Table of outward shift of the neighbours, maximum shift of a host atom and density of states near the Fermi level for point defects in crystals that contain boron

Here 8 point defects in crystals that contain boron are compared by their outward shift of the neighbours, maximum shift of a host atom and density of states near the Fermi level, each value calculated with PBEsol as implemented in GPAW 26.7.0.

```
crystal  crystal structure                                     defect  mean outward shift of neighbours (Å)  max. shift of a host atom (Å)  DOS within 0.4 eV of the Fermi level (states/eV per atom)
ZrTaB4              P6/mmm               Ta vacancy, cell of 23 atoms                                   0.0                           0.04                                                       0.13
RhB              NiAs type               Rh vacancy, cell of 31 atoms                                   0.0                           0.07                                                       0.18
MgHfB4                Pmmm        Mg-on-Hf antisite, cell of 24 atoms                                   0.0                           0.04                                                       0.19
MgScB4                Pmmm        Sc-on-Mg antisite, cell of 24 atoms                                   0.0                           0.03                                                       0.24
WMoB4                P-3m1  B vacancy (site 3 of 4), cell of 47 atoms                                   0.0                           0.06                                                       0.31
WB                    Cmcm                W vacancy, cell of 27 atoms                                  −0.1                           0.09                                                       0.36
CeB6                 Pm-3m               Ce vacancy, cell of 27 atoms                                   0.0                           0.01                                                       0.55
Fe2B                I4/mcm         Fe-on-B antisite, cell of 24 atoms                                   0.1                           0.08                                                       0.99
```

Reading down the column, the Fe-on-B antisite in Fe2B has the highest density of states near the Fermi level, 0.99 states/eV per atom, and the Ta vacancy in ZrTaB4 the lowest, 0.13 states/eV per atom. If the crystals are sorted by density of states near the Fermi level, the outward shift of the neighbours column does not follow in any clear way.